**Results for crystals of four elements: minimum direct gaps**

The table gives minimum direct gaps of 16 crystals of four elements. These are calculated values, obtained with WC in FLEUR. The input structures had already been relaxed using PBE. Unlike the other columns, mean atomic mass is not a calculated value. It is set by the formula.

| crystal | structure | minimum direct gap (eV) | mean atomic mass (u) |
|---|---|---|---|
| HfTiNi2Sn2 | Pmn2_1 | 0.41 | 96.86 |
| BaSr2AsP | P4mm | 1.16 | 83.69 |
| CsNaPb2F6 | R3 | 3.91 | 68.43 |
| Sr2HfPbO6 | P4/m | 1.54 | 65.69 |
| Ba2YTaO6 | Fm-3m | 3.38 | 64.05 |
| NaLiIr2O4 | P2/m | 1.39 | 59.80 |
| Ba2HfTiO6 | Amm2 | 3.08 | 59.70 |
| Ba2YNbO6 | Fm-3m | 2.97 | 55.25 |
| Ba2TiSnO6 | Fm-3m | 2.63 | 53.72 |
| La2YGaO6 | R-3 | 4.27 | 53.24 |
| Cs2Al2SO3 | R-3m | 3.41 | 49.98 |
| SrGaSiH | P3m1 | 0.99 | 46.61 |
| YScGa4N6 | Cm | 2.54 | 41.40 |
| YSc3Al2N6 | Cm | 0.68 | 30.15 |
| YScAl2O6 | P-3m1 | 4.02 | 28.38 |
| AlGaBN3 | P3m1 | 3.17 | 24.92 |

Knowing the mean atomic mass of a crystal in this table does not help predict its minimum direct gap. The minimum direct gap ranges from 0.41 eV for HfTiNi2Sn2 to 4.27 eV for La2YGaO6.